Calculated work function and maximum atomic spin moment for films with (010) faces

PBE calculations in Quantum ESPRESSO supply the work function and maximum atomic spin moment for the 13 films with (010) faces of this table.

| crystal | crystal structure | film | work function (eV) | max. spin moment of an atom (μB) |
|---|---|---|---|---|
| Fe2CoNi(010) | Cm | 7.5 Å | 4.157 | 2.915 |
| Fe4Ni(010) | Fmmm | 6.0 Å | 4.785 | 2.858 |
| FeCo(010) | Cmme | 8.1 Å | 4.891 | 2.789 |
| CoNiF4(010) | Cmmm | 6.7 Å | 5.986 | 2.646 |
| Cr2AsP(010) | – | 7 Å, P at the surface | 4.597 | 2.614 |
| FeCoB(010) | Ima2 | 10.1 Å | 3.827 | 2.563 |
| Co4Pd(010) | Immm | 5.3 Å | 4.662 | 1.960 |
| CoCuAg(010) | P2_1/m | 6.7 Å | 4.290 | 1.917 |
| Fe3Co2B5(010) | – | 7 Å, Co at the surface | 5.203 | 1.382 |
| MnRuP2(010) | Pmc2_1 | 18.3 Å | 4.238 | 1.069 |
| CoAuSe4(010) | P2_1/c | 12.0 Å | 5.058 | 0.911 |
| Ti4GaCdSi2(010) | – | 10 Å, Cd at the surface | 4.211 | 0.710 |
| Ti4AlGaSi2(010) | – | 10 Å, Al at the surface | 4.258 | 0.612 |

No clear link between the maximum atomic spin moment and the work function appears in these data.